Collected below are 13 germanium-doped crystals and their density of states near the Fermi level, substitution energy, distance to the site's neighbours and change in volume per atom, each value the result of a PBE calculation in VASP.

| crystal | crystal structure | defect | DOS within 0.4 eV of the Fermi level (states/eV per atom) | substitution energy (eV) | mean distance to neighbours (Å) | change in volume (%) |
|---|---|---|---|---|---|---|
| MgAl | R-3m | Ge-doped, cell of 32 atoms | 0.434 | -0.2 | 3.04 | 0.03 |
| PtIrSi2 | Pmn2_1 | Ge-doped, cell of 32 atoms | 0.162 | 0.7 | 2.64 | 0.61 |
| GaIn2Te3 | P-3m1 | Ge-doped, cell of 24 atoms | 0.442 | 0.3 | 3.02 | -0.11 |
| LaCu2Si2 | I4/mmm | Ge-doped, cell of 25 atoms | 0.288 | 0.1 | 2.51 | 0.67 |
| GaInP2 | R-3m | Ge-doped, cell of 28 atoms | 0.311 | -0.1 | 2.69 | 4.49 |
| BaAl2P2 | P6_3/mmc | Ge-doped, cell of 30 atoms | 0.154 | 1.5 | 2.53 | 0.99 |
| HfMnBe24 | C2/m | Ge-doped, cell of 26 atoms | 0.193 | 0.9 | 2.50 | 3.98 |
| W3MoSi8 | Pmmm | Ge-doped, cell of 24 atoms | 0.146 | 0.7 | 2.66 | 0.80 |
| Al3Ag | C2/m | Ge-doped, cell of 36 atoms | 0.358 | 0.4 | 2.91 | 0.23 |
| CrAl10W | P312 | Ge-doped, cell of 36 atoms | 0.262 | 0.8 | 2.81 | 0.25 |
| CaAlSi | P-6m2 | Ge-doped, cell of 24 atoms | 0.356 | -0.2 | 2.46 | 0.40 |
| Mg2CuAgAs2 | P-4m2 | Ge-doped, cell of 24 atoms | 0.165 | 0.6 | 2.76 | -0.01 |
| Al6CoAg3 | P3m1 | Ge-doped, cell of 30 atoms | 0.289 | 0.8 | 2.36 | 0.84 |

Where the substitution energy is higher, the density of states near the Fermi level is mostly lower. The tendency has exceptions, among them Ge-doped HfMnBe24 and Ge-doped W3MoSi8. Although the substitution energy of Ge-doped HfMnBe24 is higher, at 0.9 eV against 0.7 eV, its density of states near the Fermi level is higher: 0.193 states/eV per atom against 0.146 states/eV per atom. The comparison of Ge-doped Al6CoAg3 with Ge-doped Mg2CuAgAs2 runs against the trend as well. Although Ge-doped Al6CoAg3 has the higher substitution energy (0.8 eV versus 0.6 eV), the density of states near the Fermi level of Ge-doped Al6CoAg3, at 0.289 states/eV per atom, is higher than the 0.165 states/eV per atom found for Ge-doped Mg2CuAgAs2.

Each defect is neutral, and its energy assumes that atoms are exchanged with the pure elements.